## Calculated band gap and density for crystals that contain indium

For 11 crystals that contain indium, we calculated the band gap and density with vdW-DF, using SIESTA. The results are collected in the following table.

```
crystal            band gap (eV)  density (g/cm³)
AlInO3 (Imma)              1.540              5.9
AlGaIn2N4 (Fmm2)           0.737              5.6
AlGaIn2P4 (Fmm2)           1.034              3.8
Sc3AlInN5 (Cm)             1.286              4.9
GaInP2 (P3m1)              0.319              4.1
Sc4In3N7 (R3m)             0.934              5.8
ScAl2InO6 (Imm2)           2.156              5.0
AlGaIn2Sb4 (Fmm2)          0.000              4.8
LiIn2Ir (Heusler)          0.000              9.7
Al3InO6 (R3)               3.295              4.8
YScIn2N4 (Fmmm)            0.975              6.4
```

Averaged over the 3 crystals that contain oxygen, the band gap is 2.330 eV. For the remaining crystals the mean is 0.661 eV. If you sort the crystals by band gap, the density does not rise or fall in any clear pattern.

Keep in mind that calculations like these don't show whether all of these crystals can actually be made. Some of them exist only on paper.